### Crystals of space group P-43m that contain arsenic and their shear modulus, lattice parameter a and bulk modulus

We calculated the shear modulus, lattice parameter a and bulk modulus of 6 crystals of space group P-43m that contain arsenic. The method was PET-OMat-S+D3(BJ). The calculations ran in UPET 0.3.1.

\begin{tabular}{lrrr}
\hline
crystal & shear modulus (GPa) & a (Å) & bulk modulus (GPa) \\
\hline
Al4Sb3As & 30.26 & 6.0333 & 58 \\
Al4SbAs3 & 34.99 & 5.7931 & 67 \\
Ga3AlAs4 & 39.72 & 5.6802 & 68 \\
GaAl3As4 & 39.65 & 5.6730 & 71 \\
Al4As3P & 40.93 & 5.6129 & 76 \\
Al4AsP3 & 45.05 & 5.5043 & 84 \\
\hline
\end{tabular}

Rank the crystals by bulk modulus. The ranking by lattice parameter a runs exactly the other way. The largest lattice parameter a in the table belongs to Al4Sb3As, at 6.0333 Å. The smallest belongs to Al4AsP3, at 5.5043 Å.